## Results for crystals of four elements: minimum direct gap and electronic permittivity

For 9 crystals of four elements, the minimum direct gap and electronic permittivity were calculated with LDA, using VASP. The values are collected below.

| crystal | structure | minimum direct gap (eV) | electronic relative permittivity |
|---|---|---|---|
| ScTaSn2O6 | P4/mmm | 1.51 | 7.9 |
| CaTi2PbO6 | I-42m | 1.76 | 7.5 |
| SrTi2PbO6 | Fm-3m | 1.91 | 7.5 |
| BaSrTi2O6 | Fm-3m | 1.76 | 6.6 |
| La2ScAlO6 | R-3 | 4.42 | 5.0 |
| SrCaSn2O6 | Imm2 | 2.44 | 4.3 |
| CaZnSi2O6 | C2/c | 4.34 | 3.3 |
| Cs2LiYF6 | Fm-3m | 7.75 | 2.6 |
| Cs2RbYF6 | Fm-3m | 6.35 | 2.3 |

On the whole, the electronic permittivity falls as the minimum direct gap rises: where the minimum direct gap is larger, the electronic permittivity tends to be lower. This does not hold for SrTi2PbO6 against BaSrTi2O6. With 1.91 eV its minimum direct gap is larger than the 1.76 eV of BaSrTi2O6, but its electronic permittivity is higher: 7.5 compared with 6.6.